Listed below are 16 crystals of space group R32 with their elastic constant C33, minimum optical phonon frequency and elastic constant C44. All values were calculated with PET-MAD-S 1.6, using UPET.

| crystal | C33 (GPa) | min. optical phonon at Γ (cm⁻¹) | C44 (GPa) |
|---|---|---|---|
| Na2VNO6 | 33.57 | -228.0 | 2.16 |
| Li5As | 46.09 | 116.0 | 11.30 |
| Li5Sb | 47.33 | 116.0 | 14.42 |
| In4Se3S3 | 103.83 | 53.3 | 16.58 |
| GaInS3 | 135.84 | 63.9 | 18.48 |
| Si5Sn | 140.02 | 76.8 | 20.86 |
| InPd5 | 233.88 | 72.2 | 30.27 |
| Zr3Mo3Bi2 | 225.29 | 80.8 | 77.41 |
| Zr3W3Sb2 | 226.98 | 80.9 | 78.74 |
| Hf3W3Sb2 | 253.39 | 77.0 | 89.43 |
| NbRu11 | 496.31 | 109.5 | 113.38 |
| TaRu11 | 514.79 | 99.6 | 118.91 |
| VW2N3 | 655.01 | 166.9 | 123.41 |
| Ru11W | 536.96 | 105.0 | 124.61 |
| HfNb5N6 | 560.17 | 162.5 | 175.19 |
| Ta2VN3 | 764.96 | 208.4 | 205.58 |

On the whole, the elastic constant C44 is higher where the elastic constant C33 is higher. InPd5 and Zr3Mo3Bi2 are an exception. The elastic constant C33 of InPd5, 233.88 GPa, exceeds that of Zr3Mo3Bi2, 225.29 GPa, yet the elastic constant C44 of InPd5 is lower: 30.27 GPa against 77.41 GPa. At the top of the range in elastic constant C33 stands Ta2VN3, with 764.96 GPa. At the bottom stands Na2VNO6, with 33.57 GPa. A negative frequency here stands for an imaginary mode. Its presence means the structure is unstable as given.